### Computed minimum direct gaps of crystals that contain lead

Below are minimum direct gaps of 12 crystals that contain lead, calculated with SCAN using GPAW. Before these calculations, all structures had been relaxed with PBE. Only the mean atomic mass is not calculated. It is fixed by the formula.

| crystal | structure | minimum direct gap (eV) | mean atomic mass (u) |
|---|---|---|---|
| PbZrO3 | Amm2 | 3.181 | 69.28 |
| SnPbO3 | Amm2 | 2.441 | 74.78 |
| Cs2SnPbCl6 | P4/mmm | 1.692 | 80.44 |
| HfPbO3 | cubic perovskite | 2.766 | 86.74 |
| SnPb2SeS2 | Cm | 0.555 | 112.70 |
| CsPbBr3 | cubic perovskite | 2.037 | 115.96 |
| Cd3PbTe2Se2 | Pm | 1.236 | 119.70 |
| Pb2SeS | R3m | 1.296 | 131.36 |
| Pb2SeS | R-3m | 0.659 | 131.36 |
| CdPbTeSe | P3m1 | 1.248 | 131.55 |
| PbSe | rock salt | 0.632 | 143.09 |
| HgPbTe2 | P3m1 | 0.445 | 165.75 |

Minimum direct gap ranges from 0.445 eV for HgPbTe2 up to 3.181 eV for PbZrO3. As a rule, the entries with a larger minimum direct gap are those with a lower mean atomic mass. CdPbTeSe and SnPb2SeS2 go against this: CdPbTeSe has the larger minimum direct gap of the two (1.248 eV against 0.555 eV), yet its mean atomic mass is higher, 131.55 u against 112.70 u. The mean minimum direct gap is 2.796 eV among the 3 crystals that contain oxygen and 1.089 eV among the others.